Using MACE 0.3.16, the longitudinal speed of sound, mean nearest-neighbour distance and Young's modulus of the 15 crystals of space group C2 collected in this table were computed with MACE-MPA-0.

```
crystal       longitudinal speed of sound (km/s)  mean nearest-neighbour distance (Å)  Young's modulus (GPa)
Zr2GeO6                                     3.10                               1.8611                   22.2
Cu2GePbSe2S2                                3.16                               2.3938                   27.6
Ge2SnO6                                     3.38                               1.7853                   41.2
Lu2Y2S5O                                    4.62                               2.4768                   71.5
LiAl4Ag3O8                                  5.59                               1.8923                   91.4
Mg2Zn3CdO6                                  5.75                               2.0081                   98.9
Na3LiAl4O8                                  7.25                               1.8864                  108.2
Y3Ta2Al3O14                                 5.76                               1.8717                  111.0
SiSn3O8                                     5.44                               1.9062                  112.5
LaY2ScSi4O14                                6.99                               1.7523                  129.2
Mg3ZnSi4O12                                 7.10                               1.7139                  134.8
WSnO5                                       5.32                               1.9302                  166.0
LuYSi2O7                                    6.74                               1.7507                  166.1
TaNb3Ga4O16                                 6.56                               1.9502                  179.0
Ti2Cr6CN3                                   6.47                               1.9358                  191.5
```

Of all entries, Zr2GeO6 has the lowest longitudinal speed of sound at 3.10 km/s, whereas Na3LiAl4O8 reaches 7.25 km/s, the highest longitudinal speed of sound listed. There is a general tendency for the Young's modulus to be higher where the longitudinal speed of sound is higher.

This does not hold for Na3LiAl4O8 compared with WSnO5. With a higher longitudinal speed of sound, 7.25 km/s versus 5.32 km/s, Na3LiAl4O8 nonetheless has a lower Young's modulus, 108.2 GPa versus 166.0 GPa. A mean longitudinal speed of sound of 3.21 km/s is found for the 3 entries that contain germanium, while the remaining entries give 6.13 km/s.